## Elastic constant C44, elastic constant C33, elastic constant C12 and longitudinal speed of sound across a set of crystals that contain oxygen

The 11 crystals that contain oxygen in the following table are characterised by their elastic constant C44, elastic constant C33, elastic constant C12 and longitudinal speed of sound, each value being the result of a calculation with MACE-MPA-0 in MACE.

```
crystal        structure  C44 (GPa)  C33 (GPa)  C12 (GPa)  longitudinal speed of sound (km/s)
LaAl3O6               R3       71.8        339     133.27                                7.87
Y3AlO6                R3       71.1        194     136.64                                6.97
Ba2NbAsO6         P4/mmm       59.2        151      72.10                                5.72
ZnCu2SnO4          P-3m1       17.1        294      73.73                                5.21
SnO2               I-42d        9.9         27       5.39                                3.08
Na2TeO3              P-3        7.5         59      24.80                                3.67
LiInO2              R-3m       29.5        143      78.11                                5.17
TaNbGa2O8          I-4m2       54.0        421      99.48                                6.92
ScPb2SbO6         P4/mmm       78.0        254      97.73                                5.52
LiAlO2          P4_12_12       62.6        169      62.22                                8.07
Li4TaNb2BiO12         R3       62.1        199      52.93                                5.62
```

A tendency can be seen between the two properties, in that a higher elastic constant C33 usually comes with a higher elastic constant C12. Compare Li4TaNb2BiO12 and LiInO2. Although the elastic constant C33 of Li4TaNb2BiO12 is higher (199 GPa against 143 GPa), its elastic constant C12 (52.93 GPa) is lower than the 78.11 GPa of LiInO2. The comparison of ZnCu2SnO4 with Y3AlO6 also runs against the trend. With an elastic constant C33 of 294 GPa, ZnCu2SnO4 exceeds the 194 GPa of Y3AlO6 and thus has the higher elastic constant C33, but its elastic constant C12 (73.73 GPa) is lower than the value of 136.64 GPa obtained for Y3AlO6.